### A table of density and Poisson's ratio for crystals of two elements

Below are the density and Poisson's ratio of 11 crystals of two elements, obtained from PET-OMAD-S calculations in UPET.

\begin{tabular}{lrrr}
\hline
crystal & structure & density (g/cm³) & Poisson's ratio \\
\hline
PtSi & CsCl type & 13.0 & 0.4595 \\
TaAs & rock salt & 12.0 & 0.3917 \\
HfN & wurtzite & 11.1 & 0.3379 \\
TaSi & Cmmm & 11.3 & 0.3367 \\
NaGe3 & Cu3Au type & 5.3 & 0.3323 \\
MoPb2 & P6\_222 & 13.0 & 0.3284 \\
NbPd3 & I4/mmm & 11.4 & 0.3147 \\
Li3Cu & Cu3Au type & 2.4 & 0.3075 \\
KI & rock salt & 3.2 & 0.3072 \\
AlCu & Pmmn & 5.7 & 0.2989 \\
LaAl2 & cubic Laves & 5.0 & 0.2809 \\
\hline
\end{tabular}

Ordered by Poisson's ratio, the crystals fall roughly into the same order of density. One departure from this trend concerns HfN and MoPb2. Although the Poisson's ratio of HfN is higher (0.3379 versus 0.3284), its density is lower (11.1 g/cm³ versus 13.0 g/cm³).